# Crystals of four elements: shear modulus and longitudinal speed of sound

Listed below are 12 crystals of four elements. For each, the shear modulus and longitudinal speed of sound were calculated with PET-OMAD-S, using UPET 0.3.1.

| crystal | shear modulus (GPa) | longitudinal speed of sound (km/s) |
|---|---|---|
| Li2HgSiSe4 (Ama2) | 12 | 3.22 |
| Cd4TeSeS2 (Amm2) | 15 | 3.66 |
| CaMgCdSb2 (P3m1) | 24 | 3.83 |
| AlIn2SbAs2 (Cm) | 25 | 4.08 |
| Ga7Sb3As3P (P1) | 35 | 4.42 |
| Ta2Nb2Si3Ge (Pm) | 62 | 5.27 |
| HfMoAsC (P3m1) | 102 | 5.55 |
| HfTaWC3 (Imm2) | 138 | 5.74 |
| HfTaMoC3 (Imm2) | 131 | 6.12 |
| Zr2HfTiN4 (P-6m2) | 144 | 7.05 |
| Al2B3P4N (Cm) | 26 | 7.39 |
| Al2GaInN4 (Pm) | 91 | 7.56 |

Crystals with a higher shear modulus mostly have a higher longitudinal speed of sound as well. This is a tendency, and exceptions occur. HfMoAsC and Al2B3P4N go against this tendency. HfMoAsC has the higher shear modulus of the two (102 GPa against 26 GPa). Yet its longitudinal speed of sound is lower (5.55 km/s against 7.39 km/s). Another exception is the pair of HfTaWC3 and Al2GaInN4. HfTaWC3 has the higher shear modulus, with 138 GPa against 91 GPa. Yet the longitudinal speed of sound of HfTaWC3 is lower, with 5.74 km/s against 7.56 km/s. The shear modulus ranges from 12 GPa for Li2HgSiSe4 to 144 GPa for Zr2HfTiN4. The mean shear modulus is 129 GPa for the 4 crystals that contain hafnium. It is 36 GPa for the remaining crystals.